Below are 6 crystals of space group P3m1 with their net spin moment per atom, density, formation energy and volume per atom. The values come from LDA calculations run in VASP 6.6.1.

\begin{tabular}{lrrrr}
\hline
crystal & net moment per atom (μB) & density (g/cm³) & formation energy (eV/atom) & volume per atom (Å³) \\
\hline
EuSiCO & 1.532 & 5.6 & -0.4648 & 15.4 \\
GdYO3 & 1.400 & 7.4 & -3.9146 & 13.2 \\
GdAlO3 & 1.400 & 6.6 & -3.3247 & 11.7 \\
MnCdO2 & 1.195 & 6.0 & -1.1766 & 13.9 \\
ReMoSeS3 & 0.036 & 7.3 & -0.6990 & 17.5 \\
BaMn2BiSb & 0.001 & 7.1 & 0.0386 & 27.1 \\
\hline
\end{tabular}

The volume per atom ranges from 11.7 Å³ for GdAlO3 to 27.1 Å³ for BaMn2BiSb. Where the volume per atom is larger, the formation energy is mostly higher too. GdYO3 and GdAlO3 go against this. Although GdYO3 has the larger volume per atom of the two (13.2 Å³ and 11.7 Å³), its formation energy of −3.9146 eV/atom is lower than the −3.3247 eV/atom of GdAlO3.

Such calculations leave open whether every one of these crystals can be made. Some of them exist only on paper.